**Calculated defect formation energy and density of states near the Fermi level of point defects in crystals that contain nickel**

Calculations with PBE in CP2K 2026.2 give the defect formation energy and density of states near the Fermi level for the 10 point defects in crystals that contain nickel in the table below.

| crystal | crystal structure | defect | defect formation energy (eV) | DOS within 0.4 eV of the Fermi level (states/eV per atom) |
|---|---|---|---|---|
| NiS | NiAs type | Ni vacancy, cell of 35 atoms | -0.7 | 0.75 |
| Ni2B | I4/mcm | H interstitial, cell of 25 atoms | 0.5 | 0.58 |
| Ni6SiGe | P4/mmm | Ge-on-Ni antisite (next to 8 Ni and 4 Si), cell of 32 atoms | 1.0 | 0.58 |
| LaNi2P2 | I4/mmm | La vacancy, cell of 24 atoms | 4.1 | 0.56 |
| TiNiCu | I4mm | Cu vacancy, cell of 26 atoms | 1.3 | 0.56 |
| NiSbTe4 | P2/m | H interstitial, cell of 25 atoms | 0.5 | 0.56 |
| NiCu5Sn2 | Pmm2 | Sn vacancy (site 1 of 2), cell of 31 atoms | 1.3 | 0.40 |
| NiPdSi2 | P2_1/m | Ni-on-Si antisite (6-fold site), cell of 32 atoms | 1.4 | 0.39 |
| Ni2PdPtSi4 | Pm | Si-on-Pt antisite, cell of 32 atoms | 3.0 | 0.35 |
| Al3NiCuIr | P4mm | Al-on-Ni antisite, cell of 24 atoms | 2.3 | 0.32 |

On the whole, the density of states near the Fermi level is lower where the defect formation energy is higher, although this is a tendency and not a strict rule. One exception: the La vacancy in LaNi2P2 has a higher defect formation energy than the Ni-on-Si antisite in NiPdSi2 (4.1 eV against 1.4 eV), while its density of states near the Fermi level is higher (0.56 states/eV per atom against 0.39 states/eV per atom). The density of states near the Fermi level ranges from 0.32 states/eV per atom for the Al-on-Ni antisite in Al3NiCuIr up to 0.75 states/eV per atom for the Ni vacancy in NiS. The defects are neutral, and their energies refer to atoms exchanged with the pure elements.